The table below lists the density of states near the Fermi level and maximum shift of a host atom of 10 hydrogen interstitials in crystals that contain germanium, all calculated with PBEsol in the unnamed code.

```json
[
  {"crystal": "TaGe2", "crystal structure": "P6_222", "defect": "H interstitial, cell of 28 atoms", "DOS within 0.4 eV of the Fermi level (states/eV per atom)": 0.31, "max. shift of a host atom (Å)": 0.18},
  {"crystal": "WGe2", "crystal structure": "I4/mmm", "defect": "H interstitial, cell of 49 atoms", "DOS within 0.4 eV of the Fermi level (states/eV per atom)": 0.26, "max. shift of a host atom (Å)": 0.17},
  {"crystal": "W2Si3Ge", "crystal structure": "Cmmm", "defect": "H interstitial, cell of 25 atoms", "DOS within 0.4 eV of the Fermi level (states/eV per atom)": 0.17, "max. shift of a host atom (Å)": 0.13},
  {"crystal": "ThGeSe", "crystal structure": "I4/mmm", "defect": "H interstitial, cell of 31 atoms", "DOS within 0.4 eV of the Fermi level (states/eV per atom)": 0.22, "max. shift of a host atom (Å)": 0.40},
  {"crystal": "Co9Ge4B2", "crystal structure": "I-42m", "defect": "H interstitial, cell of 31 atoms", "DOS within 0.4 eV of the Fermi level (states/eV per atom)": 0.88, "max. shift of a host atom (Å)": 0.15},
  {"crystal": "Pt4Si3Ge", "crystal structure": "Pm", "defect": "H interstitial, cell of 33 atoms", "DOS within 0.4 eV of the Fermi level (states/eV per atom)": 0.26, "max. shift of a host atom (Å)": 0.23},
  {"crystal": "W4Si7Ge", "crystal structure": "Amm2", "defect": "H interstitial, cell of 37 atoms", "DOS within 0.4 eV of the Fermi level (states/eV per atom)": 0.16, "max. shift of a host atom (Å)": 0.15},
  {"crystal": "Si4GeC2", "crystal structure": "R3m", "defect": "H interstitial, cell of 43 atoms", "DOS within 0.4 eV of the Fermi level (states/eV per atom)": 0.19, "max. shift of a host atom (Å)": 0.10},
  {"crystal": "Ni8Ge", "crystal structure": "I4/mmm", "defect": "H interstitial, cell of 28 atoms", "DOS within 0.4 eV of the Fermi level (states/eV per atom)": 1.37, "max. shift of a host atom (Å)": 0.04},
  {"crystal": "Si8Ge5Sn", "crystal structure": "R3m", "defect": "H interstitial, cell of 43 atoms", "DOS within 0.4 eV of the Fermi level (states/eV per atom)": 0.09, "max. shift of a host atom (Å)": 0.31}
]
```

At the top stands the H interstitial in Ni8Ge, whose density of states near the Fermi level of 1.37 states/eV per atom is the highest in the table. At the other end lies the H interstitial in Si8Ge5Sn, at 0.09 states/eV per atom. Knowing the density of states near the Fermi level of a crystal here says little about its maximum shift of a host atom. Those that contain silicon, 5 in all, reach a mean density of states near the Fermi level of 0.17 states/eV per atom, while the remaining crystals average 0.61 states/eV per atom.